The following table summarises calculated band gap and volume per atom for 11 crystals of space group P6_3/mmc, obtained with PBE+D3(BJ) in CP2K.

| crystal | band gap (eV) | volume per atom (Å³) |
|---|---|---|
| Na2AgSn | 0.00 | 25.3 |
| CaClF | 5.69 | 18.2 |
| SnC | 0.17 | 22.5 |
| MgO | 3.18 | 11.4 |
| LaBr2 | 0.00 | 32.8 |
| CuBr | 0.46 | 21.6 |
| InSe | 0.34 | 29.8 |
| NaS | 1.26 | 21.1 |
| NaSb | 0.00 | 35.9 |
| CsMgCl3 | 5.13 | 28.7 |
| SrSnTe3 | 0.00 | 33.7 |

The band gap and the volume per atom broadly move in opposite directions. Where the band gap is larger, the volume per atom is usually smaller. Comparing CsMgCl3 with CuBr shows a departure from the tendency: CsMgCl3 has the larger band gap (5.13 eV versus 0.46 eV) but the larger volume per atom (28.7 Å³ versus 21.6 Å³). A further exception is found in InSe and Na2AgSn. With 0.34 eV, InSe has a larger band gap than Na2AgSn, which has 0.00 eV, but the volume per atom of InSe, 29.8 Å³, is larger than the 25.3 Å³ of Na2AgSn.